Computed longitudinal speed of sound, elastic constant C13 and maximum zone-centre phonon frequency without LO shift of selected crystals of space group P6/mmm

MACE 0.3.16 calculations at the MACE-MPA-0 level gave the longitudinal speed of sound, elastic constant C13 and maximum zone-centre phonon frequency without LO shift of 9 crystals of space group P6/mmm shown in the table.

```
crystal   longitudinal speed of sound (km/s)  C13 (GPa)  max. phonon at Γ, no LO shift (cm⁻¹)
BaPb5                                    2.1      11.35                                  94.0
ThNi2                                    3.4      86.11                                 194.9
CoCu2Ag                                  4.3      44.76                                 310.4
In2Ni3Sb                                 4.4      60.72                                 214.7
MgCo6Sn6                                 4.6      67.83                                 231.6
CoAgRu2                                  4.7      78.41                                 309.0
CdCo6Ge6                                 5.2      87.12                                 311.4
HfCo3P2                                  6.1     145.06                                 363.9
AlB2                                    10.3     150.26                                 637.5
```

There is a tendency for the elastic constant C13 to be higher in crystals whose longitudinal speed of sound is higher. In2Ni3Sb has a higher longitudinal speed of sound than ThNi2 (4.4 km/s against 3.4 km/s), but its elastic constant C13 is lower (60.72 GPa against 86.11 GPa).